# Density, band gap, effective hole mass and volume per atom of crystals of space group R3m that contain arsenic

For 8 crystals of space group R3m that contain arsenic, the density, band gap, effective hole mass and volume per atom were calculated with PBE using SIESTA 5.4.2. The results are collected in the following table.

| crystal | density (g/cm³) | band gap (eV) | hole mass (mₑ) | volume per atom (Å³) |
|---|---|---|---|---|
| Al5Sb2As2P | 3.61 | 0.553 | 0.223 | 25.7 |
| Ga3AlAs4 | 4.61 | 0.345 | 0.076 | 24.1 |
| Al2Ga5As5P2 | 4.27 | 0.647 | 0.128 | 23.3 |
| Al3Ga2As3P2 | 3.68 | 1.045 | 0.207 | 22.9 |
| Al3Ga4As4P3 | 3.92 | 1.010 | 0.179 | 22.7 |
| Al2AsP | 2.95 | 1.448 | 0.273 | 22.5 |
| Ga5As2P3 | 4.38 | 0.828 | 0.129 | 22.4 |
| Al5As2P3 | 2.82 | 1.409 | 0.296 | 22.2 |

The band gap ranges from 0.345 eV for Ga3AlAs4 to 1.448 eV for Al2AsP. Ordering the crystals by band gap shows that the volume per atom mostly runs the other way. Those with a larger band gap usually have a smaller volume per atom.

Against this tendency, Al3Ga2As3P2 has a larger band gap than Ga5As2P3 (1.045 eV and 0.828 eV) but a larger volume per atom (22.9 Å³ and 22.4 Å³). Taken as a group, the 5 crystals that contain gallium have a mean band gap of 0.775 eV, against 1.137 eV for the rest of the table.